Calculated volume per atom and formation energy for crystals of space group Fm-3m

The table below lists the volume per atom and formation energy of 13 crystals of space group Fm-3m, all calculated with MACE-MPA-0+D3(BJ) in MACE 0.3.16.

```json
[
  {"crystal": "Sr2LaNbO6", "volume per atom (Å³)": 16.05, "formation energy (eV/atom)": -3.083},
  {"crystal": "Sr2ZrSnO6", "volume per atom (Å³)": 14.01, "formation energy (eV/atom)": -2.976},
  {"crystal": "Ba2LaSbO6", "volume per atom (Å³)": 16.38, "formation energy (eV/atom)": -2.874},
  {"crystal": "K2TaNbO6", "volume per atom (Å³)": 13.00, "formation energy (eV/atom)": -2.773},
  {"crystal": "Ba2BiSbO6", "volume per atom (Å³)": 16.11, "formation energy (eV/atom)": -2.293},
  {"crystal": "NaLaSn2O6", "volume per atom (Å³)": 13.24, "formation energy (eV/atom)": -2.265},
  {"crystal": "Ba2SnPbO6", "volume per atom (Å³)": 15.22, "formation energy (eV/atom)": -2.191},
  {"crystal": "Sr2SnPbO6", "volume per atom (Å³)": 14.57, "formation energy (eV/atom)": -2.159},
  {"crystal": "Ca2SnPbO6", "volume per atom (Å³)": 14.15, "formation energy (eV/atom)": -2.017},
  {"crystal": "K2NbBiO6", "volume per atom (Å³)": 14.11, "formation energy (eV/atom)": -2.001},
  {"crystal": "Rb3BiCl6", "volume per atom (Å³)": 37.76, "formation energy (eV/atom)": -1.776},
  {"crystal": "Rb2SnBr6", "volume per atom (Å³)": 33.72, "formation energy (eV/atom)": -1.540},
  {"crystal": "Sr2OsH6", "volume per atom (Å³)": 12.11, "formation energy (eV/atom)": -0.669}
]
```

There is no clear trend linking volume per atom to formation energy among these crystals. The largest volume per atom belongs to Rb3BiCl6 (37.76 Å³), the smallest to Sr2OsH6 (12.11 Å³).

Whether all of these crystals can be made is not something these calculations show. A few exist only on paper.